The density, Poisson's ratio and transverse speed of sound of 18 crystals that contain niobium were computed with SevenNet, using SevenNet-0, and are shown in the following table.

| crystal | structure | density (g/cm³) | Poisson's ratio | transverse speed of sound (km/s) |
|---|---|---|---|---|
| Ba2NbSnO6 | Fm-3m | 6.453 | 0.14 | 3.2 |
| TiNbO4 | P2_1 | 4.690 | 0.30 | 3.2 |
| Na2TaNbO6 | R3 | 5.573 | 0.30 | 3.0 |
| HfNbCl6 | Fm-3m | 3.325 | 0.31 | 2.2 |
| KLiNb2Se4 | P-3m1 | 5.446 | 0.31 | 2.3 |
| BaSrNb2O6 | Fm-3m | 6.005 | 0.31 | 3.5 |
| Ti4NbN5 | Immm | 5.931 | 0.32 | 4.5 |
| Ta2NbC3 | Amm2 | 11.598 | 0.32 | 3.1 |
| TiNbFe4 | F-43m | 7.766 | 0.33 | 2.6 |
| HfNbO4 | I4_1/amd | 8.589 | 0.35 | 2.9 |
| NbW4MoSi8Ge4 | Amm2 | 9.142 | 0.36 | 2.5 |
| TaNb5C6 | P-62m | 8.728 | 0.37 | 3.1 |
| TaNb2Al7Cu2 | Cm | 6.092 | 0.38 | 2.5 |
| Nb6CN2 | P312 | 7.877 | 0.38 | 3.0 |
| NbZn3 | Cu3Au type | 7.804 | 0.38 | 2.1 |
| TiNb2Co8W | P3m1 | 9.864 | 0.39 | 2.2 |
| YNbPt2 | Amm2 | 12.085 | 0.39 | 1.6 |
| Nb5VNi2 | P-4m2 | 8.222 | 0.40 | 2.2 |

If one sorts the crystals by Poisson's ratio, the density mostly increases along with it: a higher Poisson's ratio tends to come with a higher density. Compare TaNb2Al7Cu2 with Ta2NbC3. The Poisson's ratio of TaNb2Al7Cu2 is higher (0.38 against 0.32), while its density is lower (6.092 g/cm³ against 11.598 g/cm³), contrary to the tendency. The mean Poisson's ratio is 0.28 for the 5 crystals that contain oxygen and 0.36 for all others.